**The calculated minimum direct gap, ionisation energy and electron affinity of a set of films with (11-20) faces**

What follows is a set of 7 films with (11-20) faces, with the minimum direct gap, ionisation energy and electron affinity of each worked out by calculation with revPBE+D3(BJ) in GPAW 26.7.0. Before any of these values were calculated, the structures were relaxed using PBE.

| crystal | crystal structure | film | minimum direct gap (eV) | ionisation energy (eV) | electron affinity (eV) |
|---|---|---|---|---|---|
| Ga3AlN4(11-20) | P3m1 | 8.0 Å | 1.9 | 5.61 | 3.7 |
| GaAlP2(11-20) | P3m1 | 11.7 Å | 1.9 | 5.53 | 3.9 |
| Ca3Se2S(11-20) | P-6m2 | 4.1 Å | 2.7 | 5.25 | 2.6 |
| GaCuPCl(11-20) | R3m | 5.8 Å | 1.3 | 5.22 | 4.0 |
| GaInAsP(11-20) | R3m | 8.3 Å | 1.3 | 5.07 | 3.8 |
| Ga2AsN(11-20) | R3m | 7.3 Å | 0.6 | 4.83 | 4.3 |
| Sb(11-20) | R-3m | 6.6 Å | 0.5 | 4.44 | 4.1 |

No crystal in the table has a minimum direct gap above that of Ca3Se2S(11-20), which comes to 2.7 eV, and none falls below that of Sb(11-20), at 0.5 eV. The minimum direct gap and the electron affinity pull in opposite directions for most of these crystals, a larger minimum direct gap generally coming with a smaller electron affinity. One pair that breaks the pattern is GaAlP2(11-20) and GaInAsP(11-20). Although GaAlP2(11-20) has a larger minimum direct gap (1.9 eV, compared with 1.3 eV for GaInAsP(11-20)), its electron affinity is larger (3.9 eV, compared with 3.8 eV).